**Band gaps of crystals of two elements**

The table below gives the band gaps of 10 crystals of two elements, calculated with HSE06 in the unnamed plane-wave code. The column for mean atomic mass follows from each formula alone and is independent of the calculations.

```
crystal             band gap (eV)  mean atomic mass (u)
KF (rock salt)                8.1                    29
RbCl (rock salt)              6.2                    60
RbBr (zinc blende)            5.2                    83
BaS (zinc blende)             3.6                    85
MnI2 (CdI2 type)              3.2                   103
TlBr (Cmcm)                   3.2                   142
CaSe (rock salt)              3.0                    60
SrTe (P6_3/mmc)               2.9                   108
CaS (CsCl type)               2.2                    36
InP (zinc blende)             1.4                    73
```

In this table the mean atomic mass and the band gap vary without any obvious connection to one another. The largest band gap in the table belongs to KF (8.1 eV). The smallest band gap belongs to InP (1.4 eV).